In VASP, with B3LYP, the lattice parameter a and density were calculated for 11 crystals with the zinc-blende structure, and the table reports the results. From the formula alone follows the mean atomic mass, which is therefore not a calculated quantity.

| crystal | mean atomic mass (u) | a (Å) | density (g/cm³) |
|---|---|---|---|
| SnSe | 98.8 | 6.85 | 4.1 |
| CdTe | 120.0 | 6.68 | 5.3 |
| CdSe | 95.7 | 6.25 | 5.2 |
| CuI | 95.2 | 6.23 | 5.2 |
| InP | 72.9 | 5.99 | 4.5 |
| GaAs | 72.3 | 5.77 | 5.0 |
| GaP | 50.3 | 5.54 | 3.9 |
| ZnS | 48.7 | 5.50 | 3.9 |
| SiO | 22.0 | 5.01 | 2.3 |
| BeS | 20.5 | 4.89 | 2.3 |
| GaN | 41.9 | 4.55 | 5.9 |

The largest lattice parameter a in the table belongs to SnSe (6.85 Å), the smallest to GaN (4.55 Å). Taken over the whole table, a higher mean atomic mass is mostly found together with a larger lattice parameter a. The tendency does not hold for SnSe and CdTe. Of the two, SnSe has the larger lattice parameter a (6.85 Å against 6.68 Å), while its mean atomic mass is lower: 98.8 u against 120.0 u.